## Crystals of space group P-42m compared by lattice parameter a and density

Calculations with PET-MAD-S 1.6, run in UPET 0.3.1, supplied the lattice parameter a and density of the 18 crystals of space group P-42m collected in the table below. The mean atomic mass listed in the table is not a result of the calculations. It follows directly from the chemical formula.

| crystal | a (Å) | mean atomic mass (u) | density (g/cm³) |
|---|---|---|---|
| AlGa2SbN4 | 4.678 | 43 | 5.661 |
| Al2InBN4 | 4.370 | 29 | 4.779 |
| Al5Ga2InN8 | 4.480 | 31 | 4.628 |
| NaLuRhSb | 6.173 | 106 | 8.567 |
| MgZn2CdSe4 | 5.822 | 73 | 4.841 |
| AlGa6InN8 | 4.545 | 42 | 5.950 |
| AlGa2InP4 | 5.566 | 51 | 3.892 |
| AlGaIn2As4 | 5.869 | 78 | 5.092 |
| NaCuAg2I4 | 6.611 | 101 | 4.829 |
| Na2CuAgI4 | 6.510 | 91 | 4.110 |
| Ga5CuSe8 | 5.470 | 75 | 5.162 |
| Zr2HfTiO8 | 5.068 | 45 | 6.851 |
| AlGa2InAs4 | 5.779 | 73 | 4.988 |
| Al2GaInN4 | 4.551 | 37 | 5.168 |
| BaNaGaIn2P4 | 6.463 | 65 | 3.882 |
| Mg2ZnAs2P4 | 5.739 | 43 | 3.359 |
| MgZn2As2P4 | 5.703 | 48 | 3.840 |
| NaLi2TiCuSe4 | 6.231 | 52 | 3.472 |

- Al2InBN4 has the smallest lattice parameter a in the table (4.370 Å), and NaCuAg2I4 the largest (6.611 Å).
- There is a general trend linking the two properties. Crystals whose lattice parameter a is larger mostly have a mean atomic mass that is higher too.
- The comparison between NaLi2TiCuSe4 and Ga5CuSe8 breaks the pattern. The lattice parameter a is 6.231 Å for NaLi2TiCuSe4 and 5.470 Å for Ga5CuSe8, but the mean atomic mass of NaLi2TiCuSe4, 52 u, is lower than the 75 u found for Ga5CuSe8.
- A near tie in lattice parameter a (6.173 Å for NaLuRhSb, 6.231 Å for NaLi2TiCuSe4) does not carry over to the mean atomic mass, which is 106 u for NaLuRhSb and 52 u for NaLi2TiCuSe4.
- Among the 5 entries that contain nitrogen, the mean lattice parameter a is 4.525 Å, while for the others it is 5.923 Å.